# Data brief on crystals that contain oxygen: formation energy and maximum atomic spin moment

The table lists 10 crystals that contain oxygen with their formation energy and maximum atomic spin moment. I calculated all values with PBEsol in GPAW.

```
crystal,structure,formation energy (eV/atom),max. spin moment of an atom (μB)
MnH4Br2O2,C2/m,-1.0030,4.34
FeSbO4,I-4m2,-1.3506,3.69
Fe2BiSbO6,R3,-1.2065,3.53
MnFeBi2O6,R3,-1.3367,3.44
BaYMnCuO5,P4mm,-2.2625,3.24
MnFePb2O6,P4/mmm,-1.2734,2.75
MoO2,fluorite,-1.7367,1.73
LaVO3,Imma,-2.9684,1.67
VSeO,Pmn2_1,-1.3428,1.24
La2VCoO6,P4/mmm,-2.6599,0.87
```

The maximum atomic spin moment and the formation energy tend to rise together in this table. I note an exception in FeSbO4 and MnFePb2O6. The maximum atomic spin moment is 3.69 μB for FeSbO4 and 2.75 μB for MnFePb2O6, and the formation energy is -1.3506 eV/atom and -1.2734 eV/atom, so the formation energy of FeSbO4 is lower. Likewise, BaYMnCuO5 and VSeO do not follow the pattern. The larger maximum atomic spin moment belongs to BaYMnCuO5 (3.24 μB vs. 1.24 μB for VSeO), while the formation energy of BaYMnCuO5, -2.2625 eV/atom, is lower than that of VSeO, -1.3428 eV/atom. I find the highest formation energy for MnH4Br2O2 (-1.0030 eV/atom) and the lowest for LaVO3 (-2.9684 eV/atom). The 3 crystals that contain vanadium have a mean formation energy of -2.3237 eV/atom. The others average -1.4528 eV/atom.